The following table holds calculated values. It gives the minimum direct gaps for 13 crystals of two elements. The calculations used LDA in SIESTA 5.4.2. The crystal structures had been relaxed beforehand with a different method, PBE. Mean atomic mass comes directly from the formula. The calculations do not produce it.

| crystal | minimum direct gap (eV) | mean atomic mass (u) |
|---|---|---|
| FeAs2 (Pnnm) | 0.355 | 68.6 |
| SiGe3 (R-3m) | 0.169 | 61.5 |
| In2O3 (C2/m) | 0.526 | 55.5 |
| SiGe (R-3m) | 0.792 | 50.4 |
| SnO2 (P4_2/nmc) | 0.634 | 50.2 |
| GeC (zinc blende) | 3.408 | 42.3 |
| GeC (wurtzite) | 2.761 | 42.3 |
| ZrO2 (P2_1/c) | 3.505 | 41.1 |
| Si3Ge (Imm2) | 0.322 | 39.2 |
| Sc2O3 (R-3c) | 4.108 | 27.6 |
| Si3N4 (P6_3/m) | 4.171 | 20.0 |
| Si3N4 (P31c) | 4.507 | 20.0 |
| SiO2 (P3_121) | 5.817 | 20.0 |

The table shows a tendency. The minimum direct gap mostly falls as the mean atomic mass grows. SiGe and Si3Ge form an exception. SiGe has the higher mean atomic mass of the two, with 50.4 u against 39.2 u. Its minimum direct gap, however, is larger, with 0.792 eV against 0.322 eV. The largest minimum direct gap belongs to SiO2. The smallest minimum direct gap belongs to SiGe3.